For 6 calcium vacancies, the table gives maximum gap near the Fermi level, outward shift of the neighbours and maximum shift of a host atom. Everything in it was computed with PBE in Quantum ESPRESSO.

| crystal | crystal structure | defect | max. gap near the Fermi level (eV) | mean outward shift of neighbours (Å) | max. shift of a host atom (Å) |
|---|---|---|---|---|---|
| CaF2 | I4/mmm | Ca vacancy, +1% biaxial strain in the (001) plane, cell of 23 atoms | 7.20 | 0.2 | 0.2 |
| Ca2Ge | I4/mmm | Ca vacancy, +1.5% biaxial strain in the (001) plane, cell of 23 atoms | 0.38 | 0.1 | 0.2 |
| CaSc2CO2 | I4/mmm | Ca vacancy, cell of 29 atoms | 0.87 | 0.3 | 0.3 |
| CaCuF4 | I4/mcm | Ca vacancy, cell of 23 atoms | 4.19 | 0.2 | 0.3 |
| SrCaC2O6 | Pmc2_1 | Ca vacancy, cell of 39 atoms | 5.23 | 0.3 | 0.4 |
| CaZnF4 | I4_1/a | Ca vacancy, cell of 23 atoms | 5.26 | 0.3 | 0.6 |

Going up in outward shift of the neighbours, the maximum shift of a host atom mostly goes up as well: a larger outward shift of the neighbours tends to come with a larger maximum shift of a host atom.